### Values of Debye temperature and minimum optical phonon frequency calculated for crystals that contain magnesium

The 16 crystals that contain magnesium in the table were treated with PET-MAD-S 1.6 in UPET, and their Debye temperature and minimum optical phonon frequency are given as calculated.

```
crystal       structure  elastic Debye temperature (K)  min. optical phonon at Γ (cm⁻¹)
Mg2Zn4Se3S3        P3m1                          299.9                               33
Mg3Te2Se          I-4m2                          214.5                               54
MgZnSe2            R-3m                          303.0                               64
MgCu4S5             I-4                          263.1                               89
Mg4Hg2Te3Se3       P3m1                          178.1                               17
Mg4Sb2O9          P-3c1                          646.0                               96
Mg5Te4S             R3m                          209.8                               26
MgGePb2N4           I-4                          237.0                               91
MgZrInRu           P4mm                          313.8                              105
MgZn2Te2Se         P3m1                          230.2                               43
Mg2Cd4Te5Se        Pmm2                          162.3                               24
MgSiAs2          Pna2_1                          341.2                               66
SrMgSi            P-6m2                          330.7                              118
MgPbTeSe            R3m                          209.4                               58
MgCd4Te3Se2       I-4m2                          170.5                               29
Mg3Hg3Te4Se2       P3m1                          161.5                               16
```

- Mg4Sb2O9 has the highest Debye temperature in the table, at 646.0 K, and Mg3Hg3Te4Se2 the lowest, at 161.5 K.
- Crystals with a higher Debye temperature tend to have a higher minimum optical phonon frequency as well.
- Mg2Zn4Se3S3 is an exception: its Debye temperature is higher than that of MgPbTeSe (299.9 K against 209.4 K), yet its minimum optical phonon frequency is lower (33 cm⁻¹ against 58 cm⁻¹).
- MgZnSe2 and MgGePb2N4 also break the trend: the Debye temperature of MgZnSe2 is higher, at 303.0 K compared with 237.0 K, yet its minimum optical phonon frequency is lower, at 64 cm⁻¹ compared with 91 cm⁻¹.
- Averaged over the 8 crystals that contain tellurium, the Debye temperature is 192.0 K, against 341.8 K for the rest.

These calculations say nothing about whether each crystal can be made. Some of them exist only on paper.